## Calculated lattice parameter c, band gap and mean nearest-neighbour distance of crystals of space group P-31m that contain tin

Each row gives one of 6 crystals of space group P-31m that contain tin. The columns hold the lattice parameter c, band gap and mean nearest-neighbour distance, as calculated with PBEsol in CP2K.

```
crystal  c (Å)  band gap (eV)  mean nearest-neighbour distance (Å)
Zr10Sn7   5.91          0.000                                 2.91
Hg2SnF6   4.81          0.671                                 2.34
Ag2SnF6   5.09          0.578                                 2.12
SnSb2O6   5.22          0.584                                 2.11
Cu2SnF6   4.96          0.000                                 2.10
Li2SnF6   4.60          4.709                                 2.02
```

In this table, the band gap tends to be smaller where the lattice parameter c is larger. SnSb2O6 has a larger lattice parameter c than Cu2SnF6, at 5.22 Å against 4.96 Å. Yet its band gap is larger, at 0.584 eV against 0.000 eV.